We start with a table of 9 crystals of space group P4/nmm that contain germanium. Its columns show the elastic constant C33, elastic constant C13, Poisson's ratio and Young's modulus, each calculated with UPET at the PET-MAD-S 1.6 level.

| crystal | C33 (GPa) | C13 (GPa) | Poisson's ratio | Young's modulus (GPa) |
|---|---|---|---|---|
| BaGaGeF | 52.00 | 31.69 | 0.315 | 49.4 |
| TaPdGe | 316.93 | 109.27 | 0.439 | 56.5 |
| BaScGeF | 57.19 | 34.45 | 0.288 | 59.1 |
| PdMoGe | 305.34 | 101.03 | 0.429 | 71.7 |
| ThCu2Ge2 | 170.52 | 87.50 | 0.350 | 100.8 |
| PdIrGe | 311.06 | 149.95 | 0.377 | 124.4 |
| RuSiGe | 302.32 | 65.52 | 0.278 | 186.1 |
| TiRuGe | 292.76 | 103.81 | 0.285 | 194.2 |
| TaRuGe | 390.59 | 144.36 | 0.273 | 243.9 |

- As a rule, crystals with a higher Young's modulus have a lower Poisson's ratio, though there are exceptions.
- Compare PdMoGe with BaGaGeF. Although PdMoGe has the higher Young's modulus of the two (71.7 GPa and 49.4 GPa), its Poisson's ratio of 0.429 is higher than the 0.315 of BaGaGeF.
- We see this again for PdIrGe and BaScGeF. Here PdIrGe has the higher Young's modulus, 124.4 GPa compared with 59.1 GPa for BaScGeF. Even so, its Poisson's ratio is higher, at 0.377 as opposed to 0.288.
- Of the crystals in the table, TaRuGe has the highest Young's modulus, at 243.9 GPa, and BaGaGeF has the lowest, at 49.4 GPa.
- The 3 crystals that contain ruthenium have a mean Young's modulus of 208.1 GPa, while the rest have a mean of 77.0 GPa.